Band gaps for crystals of space group P1

For 9 crystals of space group P1, the band gaps were calculated in GPAW with PW91. The results are tabulated here. The structures used here were first relaxed with PBEsol. The mean atomic mass is not a calculated result. It follows from the formula.

```
crystal       mean atomic mass (u)  band gap (eV)
Al3PdPt3Ge                   105.7            0.0
Si6Ge3Sn2C                    53.0            0.0
Al3Pd2Pt2Ge                   94.6            0.0
Al2CdTe2Se2                   82.8            0.5
Sc2Al2GaInN6                  34.4            2.1
Y2TaNbO8                      48.3            2.8
ScAl6GaN8                     24.3            3.7
ZrTiSi2O8                     26.9            4.0
K2Li8TaNbO10                  25.8            4.1
```

Of the listed crystals, 3 contain germanium. Their mean band gap is 0.0 eV, against 2.9 eV for the remainder. In most cases, the mean atomic mass is lower where the band gap is larger. One case against the trend: for Al2CdTe2Se2 the band gap is 0.5 eV and the mean atomic mass is 82.8 u, for Si6Ge3Sn2C the band gap is 0.0 eV and the mean atomic mass is 53.0 u. The larger band gap here comes with the higher mean atomic mass.